Electron affinity, band gap and ionisation energy computed for a set of films with (001) faces

The table lists the electron affinity, band gap and ionisation energy of 11 films with (001) faces, calculated with PBEsol in VASP. All crystal structures had previously been relaxed using PBE.

| crystal | crystal structure | film | electron affinity (eV) | band gap (eV) | ionisation energy (eV) |
|---|---|---|---|---|---|
| NaMgAs(001) | P4/nmm | 7.2 Å | 2.0 | 1.05 | 3.05 |
| Mg2ZnO3(001) | Immm | 13.6 Å | 3.0 | 1.39 | 4.44 |
| ZrO2(001) | P2_1/c | 10.6 Å | 3.3 | 3.88 | 7.16 |
| MgTi2O5(001) | Cmcm | 5.1 Å | 3.4 | 2.67 | 6.07 |
| Ge(001) | P4_32_12 | 9.0 Å, H-capped | 3.8 | 1.28 | 5.10 |
| Si3Ge(001) | P2/m | 20.3 Å, H-capped | 3.8 | 0.48 | 4.32 |
| Na3AsS4(001) | P-42_1c | 7.2 Å | 4.1 | 2.15 | 6.22 |
| TiO2(001) | C2/m | 6.3 Å | 4.5 | 2.46 | 6.93 |
| MgGeO3(001) | C2/c | 10.3 Å | 4.7 | 2.02 | 6.67 |
| AgCl(001) | rock salt | 11.2 Å | 4.7 | 0.98 | 5.66 |
| TaNO(001) | P2_1/c | 5.2 Å | 4.7 | 1.79 | 6.48 |

The largest band gap in the table belongs to ZrO2(001), at 3.88 eV, and the smallest to Si3Ge(001), at 0.48 eV. A larger band gap mostly goes with a higher ionisation energy in this table. An exception appears when MgTi2O5(001) is compared with MgGeO3(001). With a band gap of 2.67 eV against 2.02 eV, MgTi2O5(001) has the larger band gap, while its ionisation energy (6.07 eV) is lower than that of MgGeO3(001) (6.67 eV). Crystals that contain oxygen, 6 in number, have a mean band gap of 2.37 eV, while the rest average 1.19 eV.